So far I have finished 13 crystals of two elements. The table shows their formation energy and elastic constant C12, all calculated with MACE-MPA-0 in MACE.

```
crystal               formation energy (eV/atom)  C12 (GPa)
Ir3Si (Cu3Au type)                       −0.1403      275.3
GaPt7 (Fm-3m)                            −0.2394      209.7
Mo3Ge (Pm-3n)                            −0.1562      190.1
NiRu (P4/mmm)                             0.1763      189.4
Ni3Pt (Cu3Au type)                       −0.0629      172.9
TaFe2 (cubic Laves)                      −0.2130      165.4
Ti3W4 (I4mm)                              0.2191      143.1
Fe3Ni2 (R-3m)                             0.0341      142.5
Rh2Bi (antifluorite)                      0.1082      119.5
PrB6 (Pm-3m)                             −0.5003       95.8
HfZn3 (I4/mmm)                           −0.1424       86.8
In3Ag2 (P-3m1)                           −0.0017       45.7
GeSn (wurtzite)                           0.0143       41.5
```

The formation energy ranges from −0.5003 eV/atom for PrB6 to 0.2191 eV/atom for Ti3W4. I see no clear relation between elastic constant C12 and formation energy in this table. Mo3Ge and NiRu have nearly the same elastic constant C12 (190.1 GPa and 189.4 GPa), yet their formation energy differs clearly, at −0.1562 eV/atom against 0.1763 eV/atom.